# Computed minimum direct gap and density across crystals of space group P4/mmm that contain chlorine

The table below lists the minimum direct gap and density of 9 crystals of space group P4/mmm that contain chlorine. All values were calculated with r2SCAN in VASP.

| crystal | minimum direct gap (eV) | density (g/cm³) |
|---|---|---|
| Li2ClF | 7.3 | 2.24 |
| Li2BrCl | 6.5 | 2.88 |
| KNaCl2 | 5.5 | 2.04 |
| Cs2BrCl | 5.4 | 4.17 |
| Rb2ICl | 4.2 | 3.75 |
| NaAgCl2 | 3.9 | 3.91 |
| K2PdCl4 | 1.8 | 2.66 |
| Tl2PdCl4 | 1.7 | 5.07 |
| Cu2ClF | 1.4 | 5.44 |

At 7.3 eV, Li2ClF tops the table in minimum direct gap, while Cu2ClF sits at the bottom with 1.4 eV. Crystals with a larger minimum direct gap tend to have a lower density, though the trend has exceptions. A case that breaks the pattern is Cs2BrCl. Its minimum direct gap of 5.4 eV is larger than the 1.8 eV of K2PdCl4, and yet its density, at 4.17 g/cm³, is higher than the 2.66 g/cm³ of K2PdCl4.